## Computed Poisson's ratio and longitudinal speed of sound for a set of crystals of space group C2/m that contain oxygen

The data set covers 12 crystals of space group C2/m that contain oxygen. For each of them the Poisson's ratio and longitudinal speed of sound were calculated in SevenNet 0.13.0 with SevenNet-l3i5, and the results are listed in the table.

\begin{tabular}{lrr}
\hline
crystal & Poisson's ratio & longitudinal speed of sound (km/s) \\
\hline
ScGaO3 & 0.308 & 7.178 \\
Hf2In2O7 & 0.376 & 4.630 \\
Mg2Si2GeO8 & 0.232 & 7.457 \\
Ca2AgO3 & 0.268 & 5.578 \\
Hf3VO8 & 0.321 & 6.324 \\
Zn2Al2GaInO8 & 0.300 & 7.069 \\
Bi4PIO4 & 0.275 & 3.053 \\
Zn2Si2GeO8 & 0.269 & 5.538 \\
Al2GaInCu4O8 & 0.334 & 6.439 \\
AlIn3Cu4O8 & 0.358 & 5.604 \\
Ba2PbBiO6 & 0.319 & 4.530 \\
LaAl2Cu3O6 & 0.323 & 6.234 \\
\hline
\end{tabular}

Of all entries, Hf2In2O7 has the highest Poisson's ratio, at 0.376, while Mg2Si2GeO8 has the lowest Poisson's ratio, at 0.232. The longitudinal speeds of sound do not follow the Poisson's ratios in any clear way across this set. With Poisson's ratios of 0.321 and 0.319, Hf3VO8 and Ba2PbBiO6 are almost alike in this respect, yet their longitudinal speeds of sound differ clearly, at 6.324 km/s and 4.530 km/s. The mean Poisson's ratio is 0.342 among the 4 crystals that contain indium and 0.289 among the rest.